Bulk modulus and volume per atom of crystals of space group Pm-3m

We calculate the bulk modulus and volume per atom of 6 crystals of space group Pm-3m with vdW-DF3-opt2, using Quantum ESPRESSO, and collect the results in the table below.

```
crystal   bulk modulus (GPa)  volume per atom (Å³)
La4O                   52.12                 27.54
Ca3SnSe4               53.06                 25.90
La3MgO                 59.73                 26.35
Y4O                    65.88                 23.56
Y3MgO                  72.79                 22.11
Zn3CdO4               164.39                 10.91
```

The bulk modulus ranges from 52.12 GPa for La4O to 164.39 GPa for Zn3CdO4. Crystals with a larger volume per atom mostly have a lower bulk modulus. Compare La3MgO with Ca3SnSe4: La3MgO has the larger volume per atom, 26.35 Å³ against 25.90 Å³, while its bulk modulus of 59.73 GPa is higher than the 53.06 GPa of Ca3SnSe4.